### Computed density and volume per atom for crystals of space group P6_3/mmc

Calculations with r2SCAN in VASP 6.6.1 yield the density and volume per atom of the 7 crystals of space group P6_3/mmc in the table. No calculation is needed for the mean atomic mass, which follows from the formula.

\begin{tabular}{lrrr}
\hline
crystal & density (g/cm³) & mean atomic mass (u) & volume per atom (Å³) \\
\hline
MoTe2 & 7.196 & 117.05 & 27.0 \\
MoSe2 & 6.641 & 84.63 & 21.2 \\
MgTe & 3.964 & 75.95 & 31.8 \\
Sr & 2.542 & 87.62 & 57.2 \\
I & 3.698 & 126.90 & 57.0 \\
Na & 1.027 & 22.99 & 37.2 \\
MoS2 & 4.666 & 53.36 & 19.0 \\
\hline
\end{tabular}

- As a tendency, crystals whose density is higher have a smaller volume per atom.
- The tendency does not hold for MoTe2 and MoS2: the density of MoTe2 is higher (7.196 g/cm³ against 4.666 g/cm³), but its volume per atom, 27.0 Å³, is larger than that of MoS2, 19.0 Å³.
- With a mean atomic mass of 117.05 u against 53.36 u, the atoms of MoTe2 are heavier than those of MoS2, and this more than offsets the larger volume per atom, making MoTe2 the denser crystal.
- In the table, the largest volume per atom belongs to Sr (57.2 Å³) and the smallest volume per atom to MoS2 (19.0 Å³).